### Results for crystals of three elements: band gaps

The band gaps of 18 crystals of three elements were obtained from HSE06@PBE calculations performed with GPAW and are collected in the table. The crystal structures had been relaxed beforehand with PBEsol. The mean atomic mass was determined from the formula of each crystal, not from the calculations.

| crystal | band gap (eV) | mean atomic mass (u) |
|---|---|---|
| MgHg2S3 (I-4m2) | 1.46 | 87 |
| GeSn3O8 (C2/m) | 2.70 | 46 |
| Pb7Bi4Se13 (C2/m) | 0.88 | 138 |
| SbAsO4 (I4_1/a) | 3.16 | 43 |
| KLiI2 (P4/mmm) | 4.34 | 75 |
| ZrHf3S8 (I-42m) | 2.06 | 74 |
| Si2SnC3 (I-4m2) | 1.94 | 35 |
| LiClO3 (P2_1/m) | 6.75 | 18 |
| SnPb4Te5 (C2/m) | 0.75 | 159 |
| AlGa3O6 (Cm) | 4.54 | 33 |
| In2Ge2O7 (C2/m) | 3.76 | 44 |
| KAgO (I4/mmm) | 2.98 | 54 |
| BaCaS2 (R-3m) | 3.00 | 60 |
| BaHfS3 (P3m1) | 2.41 | 82 |
| SnSiO4 (P-42_1m) | 3.92 | 35 |
| Li8GeO6 (R-3) | 5.95 | 15 |
| GeSn3O8 (P2) | 3.03 | 46 |
| TlSnF3 (cubic perovskite) | 0.90 | 76 |

Among the crystals listed, the band gap is largest for LiClO3, at 6.75 eV, and smallest for SnPb4Te5, at 0.75 eV. A tendency is observed for the mean atomic mass to be lower where the band gap is larger. Not every pair fits. For KLiI2 the band gap is 4.34 eV and the mean atomic mass is 75 u. For Si2SnC3 they are 1.94 eV and 35 u. The mean atomic mass of KLiI2 is higher, although its band gap is larger. Averaged over the 3 crystals that contain lithium, the band gap is 5.68 eV. For the remaining crystals, the average is 2.50 eV.